### Minimum direct gaps for a set of crystals of space group R3

The minimum direct gaps in the following table are calculated values. They were obtained with r2SCAN+rVV10 in VASP 6.6.1 for 11 crystals of space group R3. Note the two steps: the structures were relaxed with PBEsol, and the properties were calculated afterwards with a different method. The mean atomic mass in the table is not a result of the calculations. It follows directly from the chemical formula.

```
crystal     mean atomic mass (u)  minimum direct gap (eV)
Sc2AlGaO6                  28.26                      5.5
MgZnGe2O6                  33.09                      3.7
Zr3Si3N8                   33.57                      2.9
Li2TaNbO6                  38.37                      4.0
AlGaIn2O6                  42.23                      2.9
GaIn3O6                    51.02                      2.1
AlGaIn2S6                  51.87                      1.8
YIn3O6                     52.94                      2.7
Hf3Ge3N8                   61.82                      1.7
Ce2SnPbO6                  70.21                      1.3
AlGaIn2Se6                 80.02                      0.4
```

With 5.5 eV, the minimum direct gap of Sc2AlGaO6 is the largest in this table. The minimum direct gap of AlGaIn2Se6, 0.4 eV, is the smallest. If you compare the minimum direct gap and the mean atomic mass column, you will see that a larger minimum direct gap mostly goes with a lower mean atomic mass. Not every pair fits. Take Li2TaNbO6 (minimum direct gap 4.0 eV, mean atomic mass 38.37 u) and MgZnGe2O6 (minimum direct gap 3.7 eV, mean atomic mass 33.09 u): Li2TaNbO6 has the larger minimum direct gap, yet its mean atomic mass is higher. Among the crystals in the table, 7 contain oxygen. Their mean minimum direct gap is 3.2 eV, compared with 1.7 eV for all others. The series AlGaIn2O6 2.9 eV, AlGaIn2S6 1.8 eV, AlGaIn2Se6 0.4 eV replaces one element by the next one down its group, and each replacement lowers the minimum direct gap.